### Summary of density and volume per atom in crystals that contain germanium

Using SIESTA 5.4.2 with RPBE, we computed density and volume per atom for 7 crystals that contain germanium. The values follow. Mean atomic masses come directly from the formulas, not from the calculations.

```
crystal     structure  density (g/cm³)  volume per atom (Å³)  mean atomic mass (u)
Si2Ge            P3m1              3.2                22.293                 42.93
GeO2           P6_222              3.3                17.416                 34.88
Mg3In3SiGe         Pm              4.4                24.610                 64.76
Si5Ge6Pb         P3m1              4.4                24.695                 65.28
SiGe2Sn            Cm              4.5                26.905                 73.01
GeSnC2            R3m              5.8                15.442                 53.84
CdGeN2           P3m1              6.0                14.768                 53.26
```

Where the volume per atom is larger, the mean atomic mass is usually higher too. One case against the tendency is Si2Ge versus GeSnC2: volume per atom 22.293 Å³ against 15.442 Å³, but mean atomic mass 42.93 u against 53.84 u, so the mean atomic mass of Si2Ge is lower.